Using VASP 6.6.1 at the rev-vdW-DF2 level, we have calculated the minimum direct gap, formation energy and effective electron mass of 10 crystals of space group R3m, and the table below sets them side by side.

```
crystal,minimum direct gap (eV),formation energy (eV/atom),electron mass (mₑ)
AgBiPCl,1.268,-0.254,0.274
MoTeSe,1.280,-0.445,0.536
BN,4.670,-1.368,0.505
Pb3AsPO8,3.178,-1.723,0.611
LiPO3,3.288,-2.084,0.711
MgPbSe2,1.831,-0.823,0.330
PbSnS2,0.895,-0.391,0.391
GaSe,0.647,-0.565,0.096
WS2,1.882,-0.968,0.558
GeBi2Se4,0.351,-0.323,0.273
```

In most cases, a crystal with a higher formation energy has a smaller minimum direct gap, though this should be read as a tendency rather than a strict rule. AgBiPCl is one case that doesn't fit. Its formation energy of -0.254 eV/atom is higher than the -0.565 eV/atom of GaSe. Its minimum direct gap of 1.268 eV is larger than the 0.647 eV of GaSe. The formation energy is highest for AgBiPCl, where it reaches -0.254 eV/atom, and lowest for LiPO3, where it comes to -2.084 eV/atom. If we separate out the 3 crystals that contain phosphorus, their mean formation energy comes to -1.354 eV/atom, compared with -0.698 eV/atom for the others.